### Calculated formation energy and density for crystals that contain strontium

This table holds the calculated formation energy and density of 12 crystals that contain strontium. The calculations were done in UPET at the PET-MAD-S 1.6 level. No calculation is involved in the mean atomic mass. It is fixed by the formula.

\begin{tabular}{lrrrr}
\hline
crystal & structure & mean atomic mass (u) & formation energy (eV/atom) & density (g/cm³) \\
\hline
SrCu2Sb2 & P-3m1 & 92 & -0.35 & 6.14 \\
Sr3Zr3Sn2C2 & P-4m2 & 80 & -0.29 & 5.63 \\
BaSrHgAs2 & P3m1 & 115 & -0.95 & 6.20 \\
Sr3SeS2 & P-3m1 & 68 & -2.47 & 3.92 \\
SrAl2Ga2 & Imm2 & 56 & -0.39 & 4.36 \\
SrHgCl3 & R3c & 79 & -1.78 & 4.15 \\
NaSrAs & P-62m & 62 & -1.08 & 3.80 \\
Na2SrSiS4 & P-42\_1m & 36 & -1.44 & 2.20 \\
SrCaCu2Sb2 & P-3m1 & 83 & -0.82 & 5.59 \\
SrBPF10 & P-62m & 25 & -3.32 & 3.11 \\
SrCdSi3 & I4mm & 57 & -0.06 & 4.47 \\
SrNb3C6 & R3m & 44 & -0.06 & 5.77 \\
\hline
\end{tabular}

On the whole, a higher formation energy tends to come with a higher density. SrCdSi3 and BaSrHgAs2 go against this tendency. With a formation energy of -0.06 eV/atom, SrCdSi3 is above BaSrHgAs2 (-0.95 eV/atom), while the density of SrCdSi3, 4.47 g/cm³, is lower than that of BaSrHgAs2, 6.20 g/cm³. These calculations say nothing about whether every crystal here can be made, and some are known only on paper.